This table holds defect formation energy and maximum shift of a host atom of 18 point defects in crystals that contain sodium, each computed with PET-MAD-S 1.6 using UPET.

```
crystal      crystal structure                                                                                                         defect  defect formation energy (eV)  max. shift of a host atom (Å)
NaAgSe                  P4/nmm                                                                            Ag-on-Na antisite, cell of 24 atoms                         1.688                          0.049
NaAu2              cubic Laves                                                                                   Na vacancy, cell of 23 atoms                         1.446                          0.236
NaCuSe                  P4/nmm                                                                                   Se vacancy, cell of 23 atoms                         2.975                          1.167
Na2CdSn               P6_3/mmc                                                                            Cd-on-Sn antisite, cell of 32 atoms                         0.998                          0.040
NaAg2              cubic Laves                                                                                   Na vacancy, cell of 23 atoms                         1.159                          0.186
Na4CaCS                  P-6m2                                                                                    C vacancy, cell of 27 atoms                        -0.512                          0.136
NaSn2                     C2/m                                                                              Na interstitial, cell of 25 atoms                         0.386                          0.748
NaBiH6                     R-3                                  Bi-on-Na antisite, −1.5% biaxial strain in the (0001) plane, cell of 32 atoms                         0.992                          0.167
Na2Ag2BrCl3               Pmm2                                   Cl-on-Br antisite, +2.4% biaxial strain in the (001) plane, cell of 32 atoms                        -0.306                          0.092
Na2Cd3S4                 P-43m                                                                              Na interstitial, cell of 37 atoms                        -1.123                          0.176
NaMg4Sc                  F-43m                                                                            Sc-on-Na antisite, cell of 24 atoms                        -0.851                          0.075
Na2Li4InSb                R-3m                                                                                   In vacancy, cell of 31 atoms                         1.263                          0.235
NaCuAs                P6_3/mmc                                                                                   Na vacancy, cell of 23 atoms                         2.355                          0.013
Na2Re2AsP                 P4mm  Re-on-Na antisite (next to 4 As, 4 Na, 1 P and 4 Re), +3% biaxial strain in the (001) plane, cell of 24 atoms                         3.190                          0.290
NaPd3O4                  Pm-3n                                                                            Pd-on-Na antisite, cell of 32 atoms                         4.392                          0.128
NaCu2              cubic Laves                                                                                   Na vacancy, cell of 47 atoms                         1.383                          0.126
NaScCdHg                  P4mm                                                                            Sc-on-Cd antisite, cell of 32 atoms                         0.862                          0.289
Na2CdPb                  F-43m                                                                                   Pb vacancy, cell of 31 atoms                         1.557                          0.352
```

The maximum shift of a host atom spans 0.013 Å (the Na vacancy in NaCuAs) to 1.167 Å (the Se vacancy in NaCuSe). Across these entries the defect formation energy and the maximum shift of a host atom vary without a clear pattern between them.

Neutral defects only, with the pure elements as the source and sink of atoms.